**Computed minimum direct gap and mean nearest-neighbour distance for crystals of three elements**

Using CP2K and PBE+D3(BJ), we obtained the minimum direct gap and mean nearest-neighbour distance of 14 crystals of three elements, listed in the table that follows. Unlike the calculated values, the mean atomic mass comes from the formula rather than from the calculations.

\begin{tabular}{lrrrr}
\hline
crystal & structure & minimum direct gap (eV) & mean nearest-neighbour distance (Å) & mean atomic mass (u) \\
\hline
AgBiS2 & R-3m & 1.109 & 2.771 & 95.2 \\
LiInTe2 & I-42d & 1.474 & 2.720 & 94.2 \\
Zn2TeSe & P3m1 & 0.489 & 2.511 & 84.3 \\
BaAg2S2 & P-3m1 & 0.845 & 2.748 & 83.4 \\
LiGaTe2 & I-42d & 1.723 & 2.651 & 83.0 \\
GaTeCl & Pnnm & 2.113 & 2.361 & 77.6 \\
LaAgO2 & R-3m & 3.208 & 2.155 & 69.7 \\
Ga2SeS & P-3m1 & 1.052 & 2.417 & 62.6 \\
GaInP2 & R3m & 0.622 & 2.413 & 61.6 \\
Zn2SeS & R3m & 1.419 & 2.364 & 60.4 \\
CsMgF3 & cubic perovskite & 6.824 & 2.290 & 42.8 \\
Na3SbS4 & I-43m & 1.595 & 2.579 & 39.9 \\
CsP4F13 & I-4 & 4.892 & 1.757 & 28.0 \\
CaH2O2 & P-3m1 & 4.247 & 1.256 & 14.8 \\
\hline
\end{tabular}

On the whole, the mean atomic mass rises with the mean nearest-neighbour distance. Na3SbS4 and GaTeCl run against this pattern. Na3SbS4 has the larger mean nearest-neighbour distance (2.579 Å vs. 2.361 Å), and still its mean atomic mass, 39.9 u, is lower than the 77.6 u found for GaTeCl.